Given: the longitudinal speed of sound, density, shear modulus and transverse speed of sound of 6 crystals that contain calcium, as calculated with r2SCAN+D3(BJ) in VASP.

```
crystal,structure,longitudinal speed of sound (km/s),density (g/cm³),shear modulus (GPa),transverse speed of sound (km/s)
CaO,rock salt,8.30,3.4,85,5.00
CaH2,fluorite,7.12,1.8,34,4.35
SrCaH4,P4/mmm,5.71,2.5,30,3.45
CaSnO3,cubic perovskite,7.58,5.3,96,4.24
BaCaSn2O6,Fm-3m,7.02,6.3,103,4.05
Ca2Si,antifluorite,6.31,2.0,29,3.80
```

The density ranges from 1.8 g/cm³ for CaH2 to 6.3 g/cm³ for BaCaSn2O6. As a tendency, the density is higher where the shear modulus is higher. CaH2 and SrCaH4 go against it. Although the shear modulus of CaH2 (34 GPa) is higher than that of SrCaH4 (30 GPa), its density (1.8 g/cm³) is lower than the 2.5 g/cm³ of SrCaH4. Those that contain oxygen, 3 in all, average 5.0 g/cm³ in density. The remaining crystals average 2.1 g/cm³.